The rows hold 7 crystals of space group Pmn2_1. Their minimum optical phonon frequency and shear modulus are calculated values, obtained with PET-OMAD-S in UPET 0.3.1. Unlike the other values, mean atomic mass is taken directly from the formula.

| crystal | min. optical phonon at Γ (cm⁻¹) | mean atomic mass (u) | shear modulus (GPa) |
|---|---|---|---|
| InPt2Sb | 63 | 157 | 35.2 |
| TaPtSi2 | 51 | 108 | 50.3 |
| InCuAg2 | 56 | 99 | 25.5 |
| ZnCu2PbS4 | 45 | 66 | 22.3 |
| GaInS2 | 47 | 62 | 22.4 |
| ScVSi2 | 164 | 38 | 84.4 |
| Al2PN | 112 | 25 | 54.2 |

Crystals with a higher shear modulus tend to have a higher minimum optical phonon frequency. One exception is TaPtSi2. Its shear modulus is higher than that of InPt2Sb, 50.3 GPa against 35.2 GPa. Yet its minimum optical phonon frequency is lower, 51 cm⁻¹ against 63 cm⁻¹. The 3 crystals that contain indium have a mean shear modulus of 27.7 GPa. The others average 52.8 GPa. The shear modulus ranges from 22.3 GPa for ZnCu2PbS4 to 84.4 GPa for ScVSi2.